### How point defects in crystals that contain oxygen compare in maximum gap near the Fermi level and maximum atomic spin moment

For 11 point defects in crystals that contain oxygen, we calculate the maximum gap near the Fermi level and maximum atomic spin moment with HSE06, running the calculations in VASP 6.6.1, and collect the results in the table below. All calculations start from crystal structures that PBEsol has already relaxed.

```
crystal     crystal structure                               defect  max. gap near the Fermi level (eV)  max. spin moment of an atom (μB)
ZrO2                 P4_2/nmc                               25% Ta                                3.98                              0.73
BaTiO3                    R3m           Sr-doped, cell of 35 atoms                                3.76                              0.19
Li2AlFeO4              Pmn2_1  Fe-on-Al antisite, cell of 32 atoms                                3.76                              4.15
ZrHfTiGeO8                I-4     H interstitial, cell of 25 atoms                                3.60                              0.82
SiGe3O8                  Immm                              16.7% B                                3.54                              0.37
ZrHfO4                   C2/m         Hf vacancy, cell of 35 atoms                                2.98                              0.72
MgGeO3                   C2/m                               25% In                                2.97                              0.67
Al3InO6                    R3           Pb-doped, cell of 40 atoms                                2.23                              0.24
NiO                      R-3m           Si-doped, cell of 64 atoms                                2.07                              1.61
LaAlO3                   R-3c           As-doped, cell of 40 atoms                                1.93                              0.34
KLaTi2O6               P4/mmm                              16.7% N                                1.36                              0.61
```

The maximum gap near the Fermi level ranges from 1.36 eV for KLaTi2O6 with 16.7% N up to 3.98 eV for ZrO2 with 25% Ta. Knowing the maximum gap near the Fermi level of a crystal here tells us little about its maximum atomic spin moment.